Here we have calculated the minimum optical phonon frequency and lattice parameter a for 11 crystals of space group P3m1 that contain selenium, using PBEsol as the method and the unnamed code as the program, and collected the results in a table.

| crystal | min. optical phonon at Γ (cm⁻¹) | a (Å) |
|---|---|---|
| AlAgSe2 | 52.6 | 3.70 |
| Zn4TeSe2S | 36.1 | 4.01 |
| Zn6Te3Se2S | 27.4 | 4.10 |
| Zn5HgSe2S4 | 25.2 | 3.90 |
| Zn2Cd4SeS5 | 23.9 | 4.02 |
| MgCdHgSe3 | 23.3 | 4.29 |
| Cd4TeSe2S | 21.2 | 4.32 |
| ZnCd5Te4Se2 | 19.5 | 4.44 |
| Cd5HgTe4Se2 | 17.3 | 4.50 |
| Hg4TeSe2S | 16.0 | 4.35 |
| CdPbSe2 | 14.1 | 4.32 |

Reading down the column, we find that the minimum optical phonon frequency is highest for AlAgSe2, at 52.6 cm⁻¹, and lowest for CdPbSe2, at 14.1 cm⁻¹. As a rule of thumb for this table, a higher minimum optical phonon frequency mostly comes with a smaller lattice parameter a, even if not every pair of crystals follows it.

The comparison of ZnCd5Te4Se2 with CdPbSe2 goes against the trend. Although ZnCd5Te4Se2 has the higher minimum optical phonon frequency of the two, 19.5 cm⁻¹ rather than 14.1 cm⁻¹, its lattice parameter a is larger: 4.44 Å against 4.32 Å. The series Zn4TeSe2S 36.1 cm⁻¹, Cd4TeSe2S 21.2 cm⁻¹, Hg4TeSe2S 16.0 cm⁻¹, in which a single element moves down its group, shows a minimum optical phonon frequency that decreases step by step. Among the crystals listed, 6 contain cadmium. Their minimum optical phonon frequency averages 19.9 cm⁻¹, compared with 31.5 cm⁻¹ for the others.